# Crystals of space group Pmm2 that contain carbon and their lattice parameter c, density and formation energy

We calculated the lattice parameter c, density and formation energy of 10 crystals of space group Pmm2 that contain carbon at the SCAN level with VASP. The values are listed in the table below. The mean atomic mass is fixed by the chemical formula and is therefore not a result of the calculations.

```
crystal      c (Å)  mean atomic mass (u)  density (g/cm³)  formation energy (eV/atom)
Si2Ge3Pb2C   6.456                 87.56             6.34                      0.3598
Ta2SiC       6.444                100.50            11.74                     −0.1311
Si2Ge3SnPbC  6.302                 76.50             5.68                      0.3480
W2SiC        6.106                101.94            13.10                      0.2085
GeSn2C       6.047                 80.52             6.22                      0.6646
Si2Ge3Sn2C   5.558                 65.44             5.10                      0.2843
Si3Ge2SnC2   5.407                 46.53             4.66                      0.3001
TaNbC2       5.269                 74.47            10.81                     −0.2048
TaNbCN       5.196                 74.97            11.16                     −0.7560
NbMoCN       5.093                 53.72             8.33                     −0.6285
```

There is a broad tendency for the lattice parameter c to increase with the mean atomic mass: entries with a higher mean atomic mass mostly show a larger lattice parameter c. The trend does not hold for W2SiC and Si2Ge3Pb2C. The mean atomic mass is higher for W2SiC (101.94 u) than for Si2Ge3Pb2C (87.56 u), but the lattice parameter c of W2SiC, 6.106 Å, is smaller than the 6.456 Å of Si2Ge3Pb2C.

These results do not establish that every crystal considered can be produced, and a number of them remain purely hypothetical.